### Crystals that contain rubidium: band gaps

I ran HSE06 calculations in VASP 6.6.1 on 7 crystals that contain rubidium to get their band gaps. The table gives the results. Before these calculations I relaxed the structures with PBE. Mean atomic masses follow from the formulas and are given here only for comparison.

| crystal | band gap (eV) | mean atomic mass (u) |
|---|---|---|
| RbNaSn2I6 (P4/mmm) | 0.95 | 110.7 |
| Rb2InAuBr6 (Fm-3m) | 0.00 | 96.2 |
| Rb5CuSe3 (P-62m) | 1.31 | 80.9 |
| CsRbHfCl6 (F-43m) | 5.56 | 67.7 |
| Rb2KGaF6 (Fm-3m) | 8.08 | 39.4 |
| RbK2Cr2AgO8 (P-3m1) | 3.61 | 36.0 |
| RbKAl2Ge2O8 (P3) | 5.38 | 32.3 |

The largest band gap here belongs to Rb2KGaF6, at 8.08 eV. At the other end is Rb2InAuBr6, with 0.00 eV. As a rule, a larger band gap goes with a lower mean atomic mass in this table. Compare CsRbHfCl6 with RbK2Cr2AgO8: the first has the larger band gap (5.56 eV against 3.61 eV) and still the higher mean atomic mass (67.7 u against 36.0 u). Averaged over the 3 crystals that contain potassium, the band gap is 5.69 eV. For the rest it is 1.95 eV.